A table of Poisson's ratio and bulk modulus for crystals of three elements

Here we look at 10 crystals of three elements. For each of them the table gives the Poisson's ratio and bulk modulus, calculated with PET-OMAD-S in UPET 0.3.1.

| crystal | Poisson's ratio | bulk modulus (GPa) |
|---|---|---|
| CsGeCl3 (R3m) | 0.205 | 11.4 |
| Mg3ZnSe4 (P3m1) | 0.366 | 49.1 |
| Si3Ge3Pb2 (Cm) | 0.286 | 56.0 |
| LiLa2Rh2 (P4/mbm) | 0.377 | 68.3 |
| Sr2CaO3 (P-3m1) | 0.239 | 95.4 |
| TaNbSb4 (P2/m) | 0.232 | 104.5 |
| ScPtSb (half-Heusler) | 0.292 | 110.2 |
| Ti4Al3Cu (I4/mmm) | 0.301 | 118.0 |
| LiNiH2 (P4/mmm) | 0.216 | 131.1 |
| TiAlC2 (P4/mmm) | 0.353 | 255.2 |

In this table the Poisson's ratio and the bulk modulus show no clear relation to each other. Of all the crystals listed, LiLa2Rh2 has the highest Poisson's ratio, at 0.377. The lowest Poisson's ratio belongs to CsGeCl3, at 0.205.